# Crystals of space group Fmm2: mean nearest-neighbour distance, shear modulus, bulk modulus and density

Calculations with PET-MAD-S 1.6 in UPET gave the mean nearest-neighbour distance, shear modulus, bulk modulus and density of the 10 crystals of space group Fmm2 in this table.

```json
[
  {"crystal": "Si3Sn", "mean nearest-neighbour distance (Å)": 2.42, "shear modulus (GPa)": 33.1, "bulk modulus (GPa)": 68.2, "density (g/cm³)": 3.40},
  {"crystal": "Si9GeSn2", "mean nearest-neighbour distance (Å)": 2.40, "shear modulus (GPa)": 35.9, "bulk modulus (GPa)": 70.6, "density (g/cm³)": 3.28},
  {"crystal": "Al2Ga2SbAs3", "mean nearest-neighbour distance (Å)": 2.49, "shear modulus (GPa)": 37.0, "bulk modulus (GPa)": 62.8, "density (g/cm³)": 4.60},
  {"crystal": "Cu12SiGeSn2", "mean nearest-neighbour distance (Å)": 2.55, "shear modulus (GPa)": 43.4, "bulk modulus (GPa)": 120.0, "density (g/cm³)": 8.77},
  {"crystal": "WMo3N4", "mean nearest-neighbour distance (Å)": 2.17, "shear modulus (GPa)": 116.7, "bulk modulus (GPa)": 291.3, "density (g/cm³)": 10.85},
  {"crystal": "W10Si5Ge", "mean nearest-neighbour distance (Å)": 2.51, "shear modulus (GPa)": 126.8, "bulk modulus (GPa)": 249.9, "density (g/cm³)": 14.81},
  {"crystal": "NbWMoSi6", "mean nearest-neighbour distance (Å)": 2.61, "shear modulus (GPa)": 157.9, "bulk modulus (GPa)": 180.5, "density (g/cm³)": 7.30},
  {"crystal": "TaWMoSi6", "mean nearest-neighbour distance (Å)": 2.60, "shear modulus (GPa)": 159.8, "bulk modulus (GPa)": 179.2, "density (g/cm³)": 8.52},
  {"crystal": "VWMoSi6", "mean nearest-neighbour distance (Å)": 2.56, "shear modulus (GPa)": 170.7, "bulk modulus (GPa)": 191.4, "density (g/cm³)": 7.08},
  {"crystal": "W5Si9Ge", "mean nearest-neighbour distance (Å)": 2.60, "shear modulus (GPa)": 172.3, "bulk modulus (GPa)": 199.3, "density (g/cm³)": 10.20}
]
```

- Crystals with a larger mean nearest-neighbour distance mostly have a higher shear modulus.
- Si3Sn and WMo3N4 go against it. Although the mean nearest-neighbour distance of Si3Sn (2.42 Å) is larger than that of WMo3N4 (2.17 Å), its shear modulus (33.1 GPa) is lower than the 116.7 GPa of WMo3N4.
- NbWMoSi6 has the largest mean nearest-neighbour distance in the table, 2.61 Å. WMo3N4 has the smallest mean nearest-neighbour distance, 2.17 Å.
- The mean nearest-neighbour distance of Cu12SiGeSn2, 2.55 Å, is close to that of VWMoSi6, 2.56 Å. The shear modulus is not: 43.4 GPa for Cu12SiGeSn2, 170.7 GPa for VWMoSi6.
- Across VWMoSi6 2.56 Å, NbWMoSi6 2.61 Å, TaWMoSi6 2.60 Å, where one element moves down its group, the mean nearest-neighbour distance shows no steady trend.